Films that contain zinc, with calculated ionisation energy, band gap and electron affinity

The table below lists the ionisation energy, band gap and electron affinity of 7 films that contain zinc, all calculated with WC in GPAW. All calculations start from structures relaxed with PBE.

| crystal | crystal structure | film | ionisation energy (eV) | band gap (eV) | electron affinity (eV) |
|---|---|---|---|---|---|
| ZnSe2(110) | Pa-3 | 4.5 Å | 5.211 | 0.991 | 4.22 |
| MgZn2CdTe4(010) | Cm | 6.7 Å | 5.390 | 1.804 | 3.59 |
| MgZnO2(11-20) | R3m | 8.2 Å | 5.607 | 1.854 | 3.75 |
| ZnTe(11-20) | wurtzite | 4.4 Å | 5.678 | 2.689 | 2.99 |
| Zn2SeS(11-20) | R3m | 4.0 Å | 6.034 | 2.826 | 3.21 |
| ZnS(11-20) | wurtzite | 5.8 Å | 6.326 | 2.721 | 3.61 |
| ZnBi2O6(001) | P4_2/mnm | 5.0 Å | 6.431 | 0.358 | 6.07 |

The largest band gap in the table belongs to Zn2SeS(11-20) (2.826 eV), and the smallest to ZnBi2O6(001) (0.358 eV). In general, the electron affinity falls as the band gap rises, though not in every case. The trend does not hold for MgZnO2(11-20) and MgZn2CdTe4(010). Although the band gap of MgZnO2(11-20) is larger (1.854 eV compared with 1.804 eV), its electron affinity of 3.75 eV is larger than the 3.59 eV of MgZn2CdTe4(010).